Results for crystals that contain phosphorus: transverse speed of sound and estimated Vickers hardness

Every value in the table below is a calculated one: UPET was used with PET-OMat-S to obtain the transverse speed of sound and estimated Vickers hardness of 10 crystals that contain phosphorus.

| crystal | transverse speed of sound (km/s) | estimated Vickers hardness (GPa) |
|---|---|---|
| In4As2PN (R3m) | 2.22 | 3.99 |
| In6SbP5 (P3m1) | 2.34 | 3.97 |
| Ga3As2P (P3m1) | 2.94 | 6.18 |
| Ga3InP4 (P3m1) | 3.15 | 6.27 |
| Al3GaIn2P6 (P3m1) | 3.39 | 6.01 |
| AlGa2AsP2 (Imm2) | 3.42 | 6.82 |
| Al5As3P2 (I-4m2) | 3.67 | 6.33 |
| Al8GaInP10 (Pm) | 4.06 | 6.87 |
| AlGaPN (Pmm2) | 4.16 | 9.94 |
| Al4P3N (P-43m) | 4.66 | 8.23 |

A higher estimated Vickers hardness and a higher transverse speed of sound tend to go together in these crystals, even if not every crystal fits the pattern. Look at In4As2PN and In6SbP5 to see that the rule is not strict: In4As2PN has a higher estimated Vickers hardness (3.99 GPa against 3.97 GPa), but a lower transverse speed of sound (2.22 km/s against 2.34 km/s). At one end of the range is Al4P3N, whose transverse speed of sound is highest in the table at 4.66 km/s, and at the other end is In4As2PN, whose transverse speed of sound is lowest, at 2.22 km/s.